Results for crystals of space group I4mm: elastic constant C12, shear modulus, longitudinal speed of sound and elastic constant C13

Here are the elastic constant C12, shear modulus, longitudinal speed of sound and elastic constant C13 of 9 crystals of space group I4mm. None of these values is taken from experiment: each comes from my own PBEsol calculation in the unnamed code.

```
crystal         C12 (GPa)  shear modulus (GPa)  longitudinal speed of sound (km/s)  C13 (GPa)
Al4Bi3Sb               30                 15.8                                 2.7       20.8
BaCuSn3                52                 25.6                                 3.6       36.1
BaCa3Sb2O              30                 26.1                                 4.1       24.7
LaGa3Pt                66                 38.3                                 4.0       84.1
TiWGe                 147                103.6                                 5.5      123.1
BaTa2Al2Pb3O12        116                110.1                                 6.0      114.6
Ti2V2Si4As3P           30                117.1                                 7.5       70.0
HfTi2N2O              237                132.8                                 7.1      117.7
ZrTiVN3               234                157.1                                 8.7      128.7
```

The shear modulus is highest for ZrTiVN3, with 157.1 GPa, and lowest for Al4Bi3Sb, with 15.8 GPa. In most cases, the crystal with the higher shear modulus also has the higher longitudinal speed of sound.

Not every pair follows this. For LaGa3Pt the shear modulus is 38.3 GPa and for BaCa3Sb2O it is 26.1 GPa, so LaGa3Pt has the higher shear modulus, yet the longitudinal speed of sound of LaGa3Pt, 4.0 km/s, is lower than that of BaCa3Sb2O, 4.1 km/s. Of the crystals in the table, 4 contain titanium. Their mean shear modulus is 127.7 GPa, against 43.2 GPa for the remaining ones.